Films that contain aluminium: minimum direct gap, ionisation energy and electron affinity

In this section I turn to 13 films that contain aluminium. Their minimum direct gap, ionisation energy and electron affinity, as listed below, come from calculations with PBE+D3(BJ) that I carried out in GPAW 26.7.0. The atomic positions and cell shapes are those obtained by an earlier relaxation with PBEsol.

```
crystal,crystal structure,film,minimum direct gap (eV),ionisation energy (eV),electron affinity (eV)
GaAlN2(11-20),P3m1,6.3 Å,2.3,5.9,3.526
AlGaO3(11-20),R3c,9.8 Å,2.3,7.1,4.743
AlInAsP(11-20),R3m,4.1 Å,2.1,5.4,3.482
GaAlP2(11-20),P3m1,7.7 Å,1.9,5.6,3.789
Al3GaP4(010),Cm,7.7 Å,1.9,5.7,3.776
AlIn4Sb3As2(010),Cm,4.5 Å,1.6,4.8,3.419
AlIn2P3(010),Imm2,18.2 Å,1.6,5.2,3.927
AlGa2BAs4(11-20),P3m1,3.8 Å,1.5,5.3,3.885
AlGa2SbAs2(11-20),P3m1,8.2 Å,1.2,4.9,4.051
Al4AsP3(010),Cm,9.8 Å,1.2,5.6,4.689
AlInSbAs(11-20),R3m,8.6 Å,1.1,4.9,4.001
Al3Sb2As(11-20),P3m1,10.6 Å,0.8,4.9,4.395
Al2TeC(11-20),R3m,9.1 Å,0.6,4.4,3.939
```

Looking down the table, I see that the crystals with a larger minimum direct gap mostly show a higher ionisation energy too. A counterexample: AlIn4Sb3As2(010) (minimum direct gap 1.6 eV, ionisation energy 4.8 eV) and Al4AsP3(010) (minimum direct gap 1.2 eV, ionisation energy 5.6 eV). The minimum direct gap of AlIn4Sb3As2(010) is larger, yet its ionisation energy is lower. The mean minimum direct gap is 1.8 eV for the 6 crystals that contain gallium and 1.3 eV for all the others.